Values of minimum direct gaps for 6 crystals that contain selenium are given below. They were computed with FLEUR using LDA (VWN). All structures had been relaxed beforehand using rev-vdW-DF2. Mean atomic mass is derived from the formula, not from the calculations.

```
crystal	minimum direct gap (eV)	mean atomic mass (u)
CrSe2 (P6_3/mmc)	0.732	70.0
Sc2Ge2Se5 (P-3m1)	0.721	70.0
Ge8Se7S (Pm)	0.650	72.9
ZnCdSe2 (P-3m1)	0.780	83.9
MoSe2 (P6_3/mmc)	1.416	84.6
WSe2 (P6_3/mmc)	1.507	113.9
```

Crystals with a higher mean atomic mass tend to have a larger minimum direct gap. The tendency does not hold for Ge8Se7S compared with CrSe2. Although Ge8Se7S has the higher mean atomic mass (72.9 u, against 70.0 u for CrSe2), its minimum direct gap of 0.650 eV is smaller than the 0.732 eV of CrSe2. Minimum direct gap: maximum 1.507 eV for WSe2, minimum 0.650 eV for Ge8Se7S. Mean atomic mass is almost equal for ZnCdSe2 (83.9 u) and MoSe2 (84.6 u), whereas minimum direct gap is 0.780 eV and 1.416 eV respectively.